**Table of net spin moments per atom for crystals that contain niobium**

Calculations with PBEsol in FLEUR MaX-R8.1 give the net spin moments per atom of 11 crystals that contain niobium. The table collects the results. The geometries were not relaxed with the same method. They had been relaxed with PBE in advance. The mean atomic mass is not a result of the calculations. It follows directly from the formula.

```
crystal,mean atomic mass (u),net moment per atom (μB)
NbFe (CsCl type),74.4,0.47
TaNbMn2Ru4 (R-3m),98.5,1.02
NbFeSn2O6 (P4/mmm),48.2,0.37
Ti2NbSnO8 (Imm2),36.3,0.00
NbMnFe4 (P-6m2),61.9,1.63
HfTi2NbO8 (C2/m),41.3,0.07
Ba2NbRuO6 (Fm-3m),56.5,0.10
Ti2NbVO8 (C2/m),30.6,0.17
NbVO4 (Cmmm),34.6,0.31
TaNb4CrN6 (P3m1),57.4,0.04
NbCrP (Pnma),58.6,0.45
```

Crystals with a higher mean atomic mass tend to have a larger net spin moment per atom as well. The rule is not strict. Not every pair follows this. TaNb4CrN6 has a mean atomic mass of 57.4 u, and NbVO4 one of 34.6 u. The net spin moment per atom of TaNb4CrN6 is smaller, however, at 0.04 μB compared with 0.31 μB. Ti2NbSnO8 is a further exception. Its mean atomic mass is higher than that of Ti2NbVO8, 36.3 u against 30.6 u. Yet its net spin moment per atom is smaller, 0.00 μB against 0.17 μB. We may divide the table into two groups. The 3 crystals that contain iron have a mean net spin moment per atom of 0.82 μB. The others have one of 0.27 μB.